### Table of mean nearest-neighbour distance and density of states near the Fermi level for films that contain platinum

The following 9 films that contain platinum were calculated with vdW-DF-cx in SIESTA, and the table gives their mean nearest-neighbour distance and density of states near the Fermi level.

| crystal | crystal structure | film | mean nearest-neighbour distance (Å) | DOS within 0.2 eV of the Fermi level (states/eV per atom) |
|---|---|---|---|---|
| NiPtSi2(010) | – | 11 Å, Si at the surface | 2.3476 | 0.3 |
| FeNiPt2(110) | – | 8 Å, Ni at the surface | 2.5442 | 0.9 |
| FePt(110) | – | 8 Å, Fe at the surface | 2.6277 | 1.1 |
| AlNi2Pt2Si3(010) | – | 11 Å, Al at the surface | 2.3589 | 0.4 |
| FeCoPt2(110) | – | 8 Å, Co at the surface | 2.5493 | 1.2 |
| PtRu(110) | P4/mmm | 11.4 Å | 2.6583 | 1.4 |
| MnFePt2(110) | – | 8 Å, Mn at the surface | 2.6497 | 0.8 |
| NiPt(110) | P4/mmm | 9.5 Å | 2.5789 | 1.6 |
| Ni2Pt2Si3Ge(010) | – | 11 Å, Ge at the surface | 2.3746 | 0.4 |

PtRu(110) has the largest mean nearest-neighbour distance in this set (2.6583 Å). The smallest value is that of NiPtSi2(010) (2.3476 Å). There is a tendency for the density of states near the Fermi level to be higher in crystals whose mean nearest-neighbour distance is larger, with some exceptions.

MnFePt2(110) and FeCoPt2(110) do not follow this tendency. MnFePt2(110) has the larger mean nearest-neighbour distance (2.6497 Å against 2.5493 Å), but its density of states near the Fermi level (0.8 states/eV per atom) is lower than that of FeCoPt2(110) (1.2 states/eV per atom). A similar mean nearest-neighbour distance does not imply a similar density of states near the Fermi level: PtRu(110) and MnFePt2(110) have mean nearest-neighbour distances of 2.6583 Å and 2.6497 Å, but densities of states near the Fermi level of 1.4 states/eV per atom and 0.8 states/eV per atom.